Below are 7 point defects in crystals that contain phosphorus with their gap between filled and empty levels and distance to the site's neighbours, each calculated with GAM using VASP.

```
crystal,crystal structure,defect,gap between filled and empty levels (eV),mean distance to neighbours (Å)
Ga3InAs2P2,R3m,"Ge-doped, cell of 32 atoms",0.00,2.53
Al4In4AsP7,P2,"Sn-doped, cell of 32 atoms",0.00,2.73
ZnSnP2,I-42d,"Mo-doped, cell of 40 atoms",0.64,2.38
CdSnP2,I-42d,"Ge-doped, cell of 40 atoms",0.77,2.37
BP,wurtzite,"Sb-doped, cell of 72 atoms",1.20,2.15
ZnP2,Pna2_1,"As-doped, cell of 24 atoms",1.67,2.40
ZnCdSi2P4,I-4,"Hg-doped, cell of 40 atoms",1.92,2.56
```

Gap between filled and empty levels and distance to the site's neighbours show no clear relation in this table. Averaged over the 3 crystals that contain zinc, the gap between filled and empty levels is 1.41 eV. The remaining crystals average 0.49 eV.